Crystals of space group R3m: elastic constant C33 and Debye temperature

Table of elastic constant C33 and Debye temperature for 8 crystals of space group R3m. The calculations were done in UPET with PET-OMat-S.

```
crystal	C33 (GPa)	elastic Debye temperature (K)
NaBiPI	43	182.75
In5As2P3	105	266.61
Ga7Sb6P	99	255.85
Y2Sc4GaN7	370	624.98
Zn4CdSe3S2	108	268.92
GeSnTeSe	31	184.47
CrAgS2	152	297.92
In4CdP4S	109	275.26
```

The elastic constant C33 of Y2Sc4GaN7 is highest in the table at 370 GPa, while that of GeSnTeSe is lowest at 31 GPa. Roughly speaking, elastic constant C33 follows Debye temperature: a higher Debye temperature mostly goes with a higher elastic constant C33. Compare GeSnTeSe with NaBiPI: Debye temperature is 184.47 K and 182.75 K, elastic constant C33 is 31 GPa and 43 GPa. So GeSnTeSe has the higher Debye temperature but the lower elastic constant C33.